### Results for crystals of space group Pm that contain phosphorus: volume per atom, lattice parameter b and density

Using PET-MAD-S 1.6+D3(BJ) in UPET 0.3.1, we computed the volume per atom, lattice parameter b and density of 14 crystals of space group Pm that contain phosphorus. The table summarizes these results.

```
crystal	volume per atom (Å³)	b (Å)	density (g/cm³)
Ti2AsPCl2	20.31	3.45	3.714
Ga2In2SbAsP2	25.20	4.13	5.170
AlGa3SbAs2P	23.18	4.02	4.824
Al6SbAsP4	21.92	3.94	3.046
AlIn5P6	24.42	4.10	4.459
AlInB6P4N4	13.26	3.02	3.025
In6SbAsP4	27.12	4.24	5.151
Li2Mo6P3Cl3	18.87	4.36	4.957
Al2GaInP4	21.39	3.91	3.517
Al5GaP6	20.19	3.85	2.676
Al4AsP3	20.85	3.89	2.746
Ga10SbAsP8	20.92	3.89	4.530
GaInAsP	23.77	4.06	5.072
Ga4AsP3	20.54	3.86	4.514
```

Li2Mo6P3Cl3 has the largest lattice parameter b in the table, at 4.36 Å. AlInB6P4N4 has the smallest, at 3.02 Å. A larger lattice parameter b usually goes with a higher density in this set. An exception appears for Al6SbAsP4 and Ga4AsP3. Their lattice parameters b are 3.94 Å and 3.86 Å, so the lattice parameter b of Al6SbAsP4 is larger. Their densities are 3.046 g/cm³ and 4.514 g/cm³, so the density of Al6SbAsP4 is lower.